Computed band gaps in a set of crystals of two elements

For 8 crystals of two elements, the band gaps were calculated with PBEsol+D3(BJ), using GPAW. The results are given in the following table. The structures used were those relaxed previously with PBE, a separate method. The mean atomic mass requires no calculation of the kind described here. It is fixed by the formula.

```
crystal             mean atomic mass (u)  band gap (eV)
SiC (P6_3mc)                        20.0            2.2
GaP (zinc blende)                   50.3            1.6
GaP (wurtzite)                      50.3            1.3
InP (wurtzite)                      72.9            0.4
CdS (NiAs type)                     72.2            0.4
Ag2Se (I4/mmm)                      98.2            0.0
SnP (I4mm)                          74.8            0.0
NaSb (zinc blende)                  72.4            0.0
```

As a tendency, the crystals whose mean atomic mass is higher show a smaller band gap. An exception is found in InP and NaSb: the mean atomic mass of InP is higher (72.9 u against 72.4 u), but its band gap of 0.4 eV is larger than the 0.0 eV of NaSb.